19 films with (10-10) faces were calculated with HSE06 in VASP 6.6.1. The table gives their ionisation energy and minimum direct gap. Structures were relaxed beforehand with PBEsol.

```
crystal          crystal structure                     film  ionisation energy (eV)  minimum direct gap (eV)
Na2LiBi(10-10)                   –   9 Å, Li at the surface                     3.6                    0.325
Sn3Te2Se(10-10)              P-3m1                   15.1 Å                     4.4                    0.333
Na3Bi(10-10)              P6_3/mmc                    4.7 Å                     3.0                    0.600
HgTe(10-10)               wurtzite                   16.0 Å                     5.2                    0.778
Sn3Se2S(10-10)               P-3m1                    7.2 Å                     5.3                    1.267
Al4SbAs3(10-10)                  –  14 Å, Sb at the surface                     4.8                    1.471
Cd3TeSe2(10-10)                  –  11 Å, Te at the surface                     5.5                    1.575
Sc5AlN6(10-10)                P31m                    5.4 Å                     3.6                    1.782
CdSe(10-10)                      –  11 Å, Se at the surface                     6.2                    2.077
Zn3Se2O(10-10)                   –   10 Å, O at the surface                     6.0                    2.163
BP(10-10)                 wurtzite                   11.0 Å                     5.4                    2.309
Mg2ZnO3(10-10)               P-3m1                    5.2 Å                     6.6                    2.724
ScAlN2(10-10)                 R-3m                    3.5 Å                     4.8                    2.807
ZnSe(10-10)                      –  10 Å, Se at the surface                     6.2                    2.846
Zn2TeSe(10-10)                   –   7 Å, Se at the surface                     6.3                    2.868
CuI(10-10)                wurtzite                   14.5 Å                     5.5                    2.885
AlInO3(10-10)             P6_3/mmc                    8.5 Å                     6.8                    3.046
SiC(10-10)                  P6_3mc         10.7 Å, H-capped                     5.6                    3.572
MgO(10-10)                wurtzite                   17.2 Å                     6.5                    4.540
```

As a rule, the entries with higher ionisation energies also show larger minimum direct gaps. Compare Mg2ZnO3(10-10) with SiC(10-10): ionisation energy 6.6 eV and 5.6 eV, minimum direct gap 2.724 eV and 3.572 eV. Here the higher ionisation energy comes with the smaller minimum direct gap. The 4 crystals that contain oxygen have a mean minimum direct gap of 3.118 eV, the others one of 1.833 eV. The minimum direct gap ranges from 0.325 eV for Na2LiBi(10-10) to 4.540 eV for MgO(10-10). Similar ionisation energy does not mean similar minimum direct gap: Mg2ZnO3(10-10) and MgO(10-10) have 6.6 eV and 6.5 eV, yet 2.724 eV and 4.540 eV.